### A look at mean nearest-neighbour distance and work function in films that contain copper

Here are 12 films that contain copper, each with its mean nearest-neighbour distance and work function. The numbers come from calculations with optB88-vdW, run in SIESTA.

| crystal | crystal structure | film | mean nearest-neighbour distance (Å) | work function (eV) |
|---|---|---|---|---|
| CuAgO(100) | P4_322 | 8.8 Å | 1.94 | 5.6 |
| Cu4SbAs(001) | – | 12 Å, As at the surface | 2.58 | 4.6 |
| TiCu2(001) | – | 9 Å, Cu at the surface | 2.56 | 4.5 |
| Cu4PbSb(001) | – | 12 Å, Pb at the surface | 2.62 | 4.0 |
| NiCu5(010) | – | 11 Å, Cu at the surface | 2.50 | 4.6 |
| NiCu3Ag2(010) | – | 11 Å, Ag at the surface | 2.57 | 4.4 |
| Ca2CuO3(001) | Immm | 6.0 Å | 2.11 | 2.8 |
| ZnCu(110) | CsCl type | 8.2 Å | 2.56 | 4.4 |
| TiCuRu(001) | – | 9 Å, Ru at the surface | 2.51 | 4.3 |
| Fe2NiCu3(010) | – | 11 Å, Fe at the surface | 2.50 | 4.4 |
| Cu4SnSb(001) | – | 12 Å, Sn at the surface | 2.62 | 4.4 |
| Cu2Sb(001) | – | 12 Å, Sb at the surface | 2.62 | 4.7 |

Knowing the mean nearest-neighbour distance of a crystal here says little about its work function.